We report the density of states near the Fermi level, mean nearest-neighbour distance and formation energy of 10 crystals of space group Amm2. Every value results from a calculation with PBEsol in VASP.

| crystal | DOS within 0.2 eV of the Fermi level (states/eV per atom) | mean nearest-neighbour distance (Å) | formation energy (eV/atom) |
|---|---|---|---|
| TiTa2N3 | 0.494 | 2.184 | -1.43 |
| Co5NiSi3 | 0.918 | 2.248 | -0.42 |
| NiPtIr2Si4 | 0.281 | 2.392 | -0.62 |
| HfCoSi4 | 0.511 | 2.450 | -0.37 |
| TiNbAl3NiRu4 | 0.422 | 2.550 | -0.60 |
| TiTaNb2Ru4 | 0.932 | 2.655 | -0.36 |
| KHf2InSe6 | 0.221 | 2.690 | -0.86 |
| Y2AlRe2Sb | 0.704 | 2.712 | -0.27 |
| SrScSi2Sn2 | 0.411 | 2.886 | -0.29 |
| La2Mg3Cd5 | 0.687 | 2.894 | -0.18 |

The mean nearest-neighbour distance and the formation energy follow a common trend: where the mean nearest-neighbour distance is larger, the formation energy is usually higher too. Compared with Co5NiSi3, KHf2InSe6 has a larger mean nearest-neighbour distance (2.690 Å against 2.248 Å), yet a lower formation energy (-0.86 eV/atom against -0.42 eV/atom), contrary to the trend.

KHf2InSe6 and Y2AlRe2Sb have nearly the same mean nearest-neighbour distance (2.690 Å and 2.712 Å) but clearly different formation energy (-0.86 eV/atom and -0.27 eV/atom). Of all entries, La2Mg3Cd5 shows the largest mean nearest-neighbour distance, at 2.894 Å, while TiTa2N3 shows the smallest mean nearest-neighbour distance, at 2.184 Å.